**Transverse speed of sound, elastic constant C44 and maximum zone-centre phonon frequency without LO shift calculated for crystals that contain oxygen**

For each of 11 crystals that contain oxygen, the following table gives the transverse speed of sound, elastic constant C44 and maximum zone-centre phonon frequency without LO shift as calculated with MACE-MPA-0+D3(BJ) in MACE.

```
crystal     structure  transverse speed of sound (km/s)  C44 (GPa)  max. phonon at Γ, no LO shift (cm⁻¹)
Li2NbSbO6         R-3                               4.3     106.35                                   822
ScIn3O6            R3                               3.2      66.30                                   600
Ba2SnPbO6       Fm-3m                               3.1      62.69                                   699
Ce3ZrO8        P4/mmm                               3.2      44.93                                   602
La2TiPbO6         R-3                               2.3      27.23                                   631
SiGeSn2O8         I-4                               3.0      36.41                                   839
ScInO3            R-3                               3.6      73.24                                   610
Hf2SiSnO8       I-4m2                               2.8      36.59                                   934
Ba2ZrPbO6       Fm-3m                               3.1      62.99                                   730
Ce2CdSnO6          R3                               2.1      36.58                                   595
BaLi2Ta2O7     I4/mmm                               3.1      82.15                                   786
```

There is a general tendency for the elastic constant C44 to be higher where the transverse speed of sound is higher. An exception is Ce3ZrO8: its transverse speed of sound (3.2 km/s) is higher than that of BaLi2Ta2O7 (3.1 km/s), yet its elastic constant C44, 44.93 GPa, is lower than that of BaLi2Ta2O7 (82.15 GPa). Averaged over the 4 entries that contain tin, the elastic constant C44 is 43.07 GPa, whereas the remaining crystals average 66.17 GPa. With 106.35 GPa, Li2NbSbO6 shows the highest elastic constant C44 in the table, while the lowest elastic constant C44, 27.23 GPa, belongs to La2TiPbO6.